This table gives calculated values, not measured ones: the mean nearest-neighbour distance and formation energy of 17 crystals of space group P3m1, obtained with PBEsol in VASP. Unlike the other columns, the mean atomic mass requires no calculation beyond the formula.

<table>
<tr><th>crystal</th><th>mean atomic mass (u)</th><th>mean nearest-neighbour distance (Å)</th><th>formation energy (eV/atom)</th></tr>
<tr><td>CdHg2Te3</td><td>149.4</td><td>2.817</td><td>-0.2205</td></tr>
<tr><td>SiPb3</td><td>162.4</td><td>2.754</td><td>0.4400</td></tr>
<tr><td>In2Cu3Ag</td><td>88.0</td><td>2.634</td><td>0.1931</td></tr>
<tr><td>Rh3Ru7</td><td>101.6</td><td>2.617</td><td>-0.0014</td></tr>
<tr><td>MgZn2Se2S</td><td>57.5</td><td>2.593</td><td>-0.7312</td></tr>
<tr><td>InAuSe2</td><td>117.4</td><td>2.577</td><td>-0.2108</td></tr>
<tr><td>NiIr2Ru</td><td>136.1</td><td>2.565</td><td>0.0693</td></tr>
<tr><td>Cd8Se3S5</td><td>81.0</td><td>2.547</td><td>-0.5902</td></tr>
<tr><td>Al3Ga3Sb2As4</td><td>69.4</td><td>2.488</td><td>-0.2507</td></tr>
<tr><td>Mg2Zn4Te3S3</td><td>65.8</td><td>2.424</td><td>-0.7472</td></tr>
<tr><td>Cu2TeSe</td><td>83.4</td><td>2.413</td><td>-0.0537</td></tr>
<tr><td>Zn6HgPbS8</td><td>66.0</td><td>2.382</td><td>-0.6354</td></tr>
<tr><td>AlIn5As3N3</td><td>72.3</td><td>2.294</td><td>0.0321</td></tr>
<tr><td>HfTi2Mo3N6</td><td>53.8</td><td>2.154</td><td>-1.1338</td></tr>
<tr><td>Cr7WN8</td><td>41.2</td><td>1.989</td><td>-0.6897</td></tr>
<tr><td>CsTiTlH6</td><td>43.5</td><td>1.968</td><td>0.0381</td></tr>
<tr><td>Co2NCl</td><td>41.8</td><td>1.908</td><td>-0.0239</td></tr>
</table>

The table shows a tendency for the mean nearest-neighbour distance to increase along with the mean atomic mass. The tendency does not hold between Cu2TeSe and MgZn2Se2S: the mean atomic mass is 83.4 u for Cu2TeSe and 57.5 u for MgZn2Se2S, but the mean nearest-neighbour distance is 2.413 Å for Cu2TeSe and 2.593 Å for MgZn2Se2S, so Cu2TeSe has the smaller mean nearest-neighbour distance. Of all entries, CdHg2Te3 reaches the largest mean nearest-neighbour distance (2.817 Å), while Co2NCl shows the smallest (1.908 Å).